The table below lists the electron affinity and ionisation energy of 6 films with (11-20) faces. All values were calculated with optB88-vdW in SIESTA. For the relaxation of the crystal structures, which was done before these calculations, r2SCAN had been used.

| crystal | crystal structure | film | electron affinity (eV) | ionisation energy (eV) |
|---|---|---|---|---|
| CaCuP(11-20) | P6_3/mmc | 4.0 Å | 2.60 | 3.749 |
| Mg2Zn2SeS3(11-20) | P3m1 | 5.9 Å | 3.22 | 6.081 |
| RbPb2AsBr2(11-20) | P-6m2 | 6.4 Å | 3.77 | 4.415 |
| GaAlP2(11-20) | P3m1 | 7.7 Å | 3.92 | 5.742 |
| Ge3Sn2C(11-20) | P3m1 | 7.9 Å | 4.30 | 4.352 |
| WMoSi2C4(11-20) | P3m1 | 7.7 Å | 4.71 | 4.844 |

The electron affinity ranges from 2.60 eV for CaCuP(11-20) to 4.71 eV for WMoSi2C4(11-20). In this table, ionisation energy and electron affinity are not related in any clear way.